Below are 7 crystals of space group C2/m with their lattice parameter b, density and lattice parameter c, each calculated with SG4 using VASP.

| crystal | b (Å) | density (g/cm³) | c (Å) |
|---|---|---|---|
| Al6Pt5Ru | 5.84 | 12.2 | 7.283 |
| ThTi2O6 | 3.81 | 6.1 | 7.017 |
| ThZr2O6 | 3.93 | 6.5 | 7.209 |
| BiSbSe3 | 4.05 | 7.2 | 7.530 |
| BiSbTe3 | 4.30 | 7.5 | 7.673 |
| Ba2Cu2O3 | 4.03 | 5.2 | 5.500 |
| Al6PtRu5 | 5.96 | 9.0 | 6.673 |

There is a tendency for the density and the lattice parameter b to rise together, so a higher density usually comes with a larger lattice parameter b. One exception is Al6Pt5Ru, with a density of 12.2 g/cm³ and a lattice parameter b of 5.84 Å, compared with Al6PtRu5, with a density of 9.0 g/cm³ and a lattice parameter b of 5.96 Å. Its density is higher, but its lattice parameter b is smaller. Crystals that contain oxygen, 3 in this table, average 5.9 g/cm³ in density, while the others average 9.0 g/cm³.